**Crystals with the half-Heusler structure, bulk modulus and mean nearest-neighbour distance**

For each of 8 crystals with the half-Heusler structure, the bulk modulus and mean nearest-neighbour distance were calculated with r2SCAN, using the unnamed plane-wave code, and are entered in the table.

| crystal | bulk modulus (GPa) | mean nearest-neighbour distance (Å) |
|---|---|---|
| CoPtSi | 220.84 | 2.37 |
| PdRuGe | 187.89 | 2.49 |
| TiAlCu | 119.18 | 2.50 |
| MnPtSb | 117.87 | 2.69 |
| ScAuGe | 108.05 | 2.70 |
| YNiBi | 87.70 | 2.79 |
| LaPtBi | 84.50 | 3.00 |
| LiZnAs | 61.11 | 2.56 |

Of all entries, LaPtBi shows the largest mean nearest-neighbour distance (3.00 Å) and CoPtSi the smallest (2.37 Å). In crystals whose mean nearest-neighbour distance is larger, the bulk modulus is mostly lower. Against the trend, ScAuGe has a bulk modulus of 108.05 GPa, higher than the 61.11 GPa of LiZnAs, even though its mean nearest-neighbour distance of 2.70 Å is larger than the 2.56 Å of LiZnAs. Similar mean nearest-neighbour distance, different bulk modulus: PdRuGe has 2.49 Å and 187.89 GPa, TiAlCu has 2.50 Å and 119.18 GPa.